### Calculated band gaps for crystals of space group Cc

The band gaps of 9 crystals of space group Cc were calculated with PBE, using Quantum ESPRESSO 7.5, and are collected in the table. The mean atomic mass requires no calculation, since it is fixed by the chemical formula.

\begin{tabular}{lrr}
\hline
crystal & band gap (eV) & mean atomic mass (u) \\
\hline
Cu3I2Br & 0.9 & 87.4 \\
AlIn3As4 & 0.0 & 83.9 \\
Hf2N2O & 2.5 & 80.2 \\
Zr2N2O & 2.1 & 45.3 \\
Ge2N2O & 1.4 & 37.9 \\
YMg2NbO6 & 3.5 & 32.6 \\
NbVO5 & 2.0 & 32.0 \\
Si2GeN4 & 3.2 & 26.4 \\
CO2 & 7.1 & 14.7 \\
\hline
\end{tabular}

The band gap ranges from 0.0 eV for AlIn3As4 to 7.1 eV for CO2. The data show a tendency for the band gap to be smaller in crystals whose mean atomic mass is higher. Hf2N2O and Ge2N2O depart from this tendency. Hf2N2O has the higher mean atomic mass (80.2 u against 37.9 u), yet its band gap (2.5 eV) is larger than that of Ge2N2O (1.4 eV). Separating the 6 crystals that contain oxygen from the others gives mean band gap values of 3.1 eV and 1.4 eV, respectively.

With PBE, calculated band gaps generally fall below the measured values.